Computed work function, mean nearest-neighbour distance and surface energy across films that contain tungsten

Calculated with PBEsol in VASP, the work function, mean nearest-neighbour distance and surface energy of 11 films that contain tungsten are collected in the table below.

```
crystal         crystal structure    film  work function (eV)  mean nearest-neighbour distance (Å)  surface energy (J/m²)
WMo2Si6(001)                 C222  19.8 Å                4.27                                2.519                  2.209
WMo6(110)                    C2/m  12.9 Å                4.41                                2.622                  3.368
TaW3(110)                   Fm-3m   9.0 Å                4.80                                2.685                  3.415
WSi2(110)                  I4/mmm  11.3 Å                4.39                                2.536                  2.552
Ti2TaW3(11-20)               P3m1   9.0 Å                4.71                                2.638                  2.748
Rb2WCl6(111)                Fm-3m  11.4 Å                3.98                                2.596                  0.082
HfWCN(11-20)                 P3m1   8.9 Å                4.22                                2.108                  3.080
WMo5(100)                    C2/m  15.4 Å                4.19                                2.622                  3.270
Ru3W(0001)               P6_3/mmc   6.5 Å                4.96                                2.597                  2.927
ZrWTe8(100)                  P422   6.5 Å                4.69                                2.824                  0.223
TiWSi2Ge2(100)                 C2   6.2 Å                4.44                                2.538                  1.836
```

Work function and surface energy do not appear to be related in any clear way here. Similar work function does not guarantee similar surface energy: WMo6(110) (4.41 eV, 3.368 J/m²) and TiWSi2Ge2(100) (4.44 eV, 1.836 J/m²) are a case in point. At the top of the surface energy range sits TaW3(110) with 3.415 J/m². At the bottom is Rb2WCl6(111) with 0.082 J/m².